## Computed change in volume per atom and distance to the site's neighbours for point defects in crystals that contain titanium

Here are 8 point defects in crystals that contain titanium, each with its change in volume per atom and distance to the site's neighbours. The numbers come from calculations with EAM, run in LAMMPS 22 Jul 2025.

| crystal | crystal structure | defect | change in volume (%) | mean distance to neighbours (Å) |
|---|---|---|---|---|
| TiPt3 | Cmmm | 25% Zr, −0.5% biaxial strain in the (110) plane | 3.4 | 2.85 |
| Ti3Ni4 | R-3 | 12.5% Pt | 1.2 | 2.68 |
| TiTaNi4 | F-43m | Zr-doped, cell of 24 atoms | 0.7 | 2.84 |
| TiTaMo2 | Heusler | Mg-doped, cell of 32 atoms | 0.7 | 2.82 |
| Ti2Mo5 | Fmmm | 5% Ta | 0.5 | 2.76 |
| TiTaAl6 | P4/mmm | W-doped, +1% biaxial strain in the (001) plane, cell of 32 atoms | -0.1 | 2.88 |
| Ti | hcp | Mo-doped, +1.6% biaxial strain in the (0001) plane, cell of 36 atoms | -0.1 | 2.93 |
| Ti2PdPt9 | P4/mmm | Cu-doped, cell of 24 atoms | -1.2 | 2.76 |

In this table, the change in volume per atom and the distance to the site's neighbours show no clear relation. Mo-doped Ti has the largest distance to the site's neighbours in the table. The smallest belongs to Ti3Ni4 with 12.5% Pt.